Point defects in crystals that contain nickel: calculated outward shift of the neighbours, maximum shift of a host atom and defect formation energy

For this exercise we took 7 point defects in crystals that contain nickel and calculated their outward shift of the neighbours, maximum shift of a host atom and defect formation energy with PET-OMat-S, using UPET. The results are in the table.

<table>
<tr><th>crystal</th><th>crystal structure</th><th>defect</th><th>mean outward shift of neighbours (Å)</th><th>max. shift of a host atom (Å)</th><th>defect formation energy (eV)</th></tr>
<tr><td>CoNiSi4</td><td>Imma</td><td>Ni vacancy (site 2 of 2), cell of 23 atoms</td><td>-0.04</td><td>0.27</td><td>2.679</td></tr>
<tr><td>TiCoNi2Si2</td><td>Pmc2_1</td><td>Si vacancy (next to 1 Co, 4 Ni and 4 Ti), cell of 23 atoms</td><td>-0.12</td><td>0.38</td><td>2.195</td></tr>
<tr><td>FeCo2Ni</td><td>P3m1</td><td>Co vacancy (next to 9 Co and 3 Fe), cell of 35 atoms</td><td>-0.02</td><td>0.05</td><td>1.829</td></tr>
<tr><td>MnInNi2</td><td>Heusler</td><td>Mn-on-Ni antisite, cell of 32 atoms</td><td>0.05</td><td>0.05</td><td>0.974</td></tr>
<tr><td>FeCo4Ni3</td><td>P-4m2</td><td>Ni-on-Fe antisite, cell of 32 atoms</td><td>0.00</td><td>0.02</td><td>0.210</td></tr>
<tr><td>MnFeNi</td><td>P3m1</td><td>Fe-on-Mn antisite, cell of 27 atoms</td><td>0.00</td><td>0.01</td><td>0.051</td></tr>
<tr><td>CoNiSi</td><td>half-Heusler</td><td>Ni-on-Co antisite, cell of 24 atoms</td><td>0.02</td><td>0.02</td><td>-0.351</td></tr>
</table>

Of all the crystals, the Si vacancy in TiCoNi2Si2 had the largest maximum shift of a host atom (0.38 Å), while the Fe-on-Mn antisite in MnFeNi had the smallest (0.01 Å). As a rule, a larger maximum shift of a host atom went along with a higher defect formation energy in this table. The rule was a tendency, and it had exceptions. Not all crystals followed this. Compared with the Ni vacancy in CoNiSi4, the Si vacancy in TiCoNi2Si2 had a larger maximum shift of a host atom, 0.38 Å against 0.27 Å, and still a lower defect formation energy, 2.195 eV against 2.679 eV. The defects we considered were neutral. Their energies referred to atoms exchanged with the pure elements.